**Electron affinity and ionisation energy of films with (11-20) faces**

Using Quantum ESPRESSO with WC, we calculated the electron affinity and ionisation energy for 9 films with (11-20) faces. The table shows what came out. The calculations start from structures that had already been relaxed with r2SCAN.

| crystal | crystal structure | film | electron affinity (eV) | ionisation energy (eV) |
|---|---|---|---|---|
| SrZrO2(11-20) | R3m | 7.3 Å | 2.44 | 2.57 |
| SnPb4TeS4(11-20) | R3m | 4.2 Å | 3.23 | 4.58 |
| SiSn(11-20) | wurtzite | 8.4 Å, H-capped | 3.30 | 4.74 |
| ZnCdTe2(11-20) | P3m1 | 8.8 Å | 3.64 | 5.39 |
| AlInSbP(11-20) | P3m1 | 8.5 Å | 3.90 | 5.17 |
| ZnCdHgTe3(11-20) | P3m1 | 9.0 Å | 4.01 | 5.16 |
| AgHF2(11-20) | R-3m | 9.2 Å | 4.05 | 5.86 |
| MgGeSb2(11-20) | P3m1 | 8.9 Å | 4.65 | 4.75 |
| ZnHgSe2(11-20) | R3m | 10.4 Å | 4.66 | 5.46 |

The ionisation energy and the electron affinity mostly rise together here. ZnCdTe2(11-20) and MgGeSb2(11-20) go against this. Although ZnCdTe2(11-20) has the higher ionisation energy of the two, 5.39 eV against 4.75 eV, its electron affinity is smaller, 3.64 eV against 4.65 eV. Compare ZnCdTe2(11-20) and ZnHgSe2(11-20). Their ionisation energies are close, at 5.39 eV and 5.46 eV, while the electron affinity is 3.64 eV for ZnCdTe2(11-20) and 4.66 eV for ZnHgSe2(11-20).